# Results for crystals of two elements: formation energies

We computed the formation energies of 14 crystals of two elements at the PET-OMAD-S level in UPET, and the table gathers the values. The mean atomic mass is not produced by the calculations but is fixed by the formula.

| crystal | structure | formation energy (eV/atom) | mean atomic mass (u) |
|---|---|---|---|
| GaAs | NiAs type | -0.024 | 72 |
| Ge3P4 | Fd-3m | 0.198 | 49 |
| Ti2C | R-3m | -0.723 | 36 |
| Na3Sn | I4/mmm | -0.141 | 47 |
| BaS | P6_3/mmc | -1.988 | 85 |
| Y5Sb3 | P6_3/mcm | -1.037 | 101 |
| Si3C | P3m1 | 0.243 | 24 |
| HfSi | Pnma | -0.897 | 103 |
| AuSb4 | C2/c | 0.065 | 137 |
| Au3Pd | I4/mmm | -0.081 | 174 |
| Ta3Be2 | P4/mbm | -0.168 | 112 |
| GeSn | P2/c | 0.100 | 96 |
| OsMo | WC type | 0.073 | 143 |
| Sn2C | Imma | 0.593 | 83 |

Sn2C has the highest formation energy in the table, at 0.593 eV/atom, and BaS has the lowest formation energy, at -1.988 eV/atom. Knowing the mean atomic mass of a crystal in this set says little about its formation energy.